### Volume per atom and Poisson's ratio, computed for crystals that contain tantalum

The following table gives volume per atom and Poisson's ratio for 10 crystals that contain tantalum, as calculated by LAMMPS at the EAM level.

```
crystal             volume per atom (Å³)  Poisson's ratio
TaW12Mo (P-1)                     15.978           0.2853
TaW14Mo (I-42m)                   16.709           0.2884
TaW6 (Fmmm)                       16.101           0.2918
Ta2Mo (CdI2 type)                 17.127           0.3250
TaPtMo2 (P4_2/mmc)                16.581           0.3303
Ta8W (I4/mmm)                     17.716           0.3372
TaAlWMo (F-43m)                   16.931           0.3506
Ta8Ni3Pt (Ibam)                   16.002           0.3556
Ta8Ni3Pt (P422)                   15.997           0.3604
TaPt5 (C2/m)                      15.540           0.4273
```

Volume per atom and Poisson's ratio show no clear relation in this table. Volume per atom ranges from 15.540 Å³ for TaPt5 to 17.716 Å³ for Ta8W. TaW12Mo and Ta8Ni3Pt (Ibam) have nearly the same volume per atom (15.978 Å³ and 16.002 Å³) but clearly different Poisson's ratio (0.2853 and 0.3556).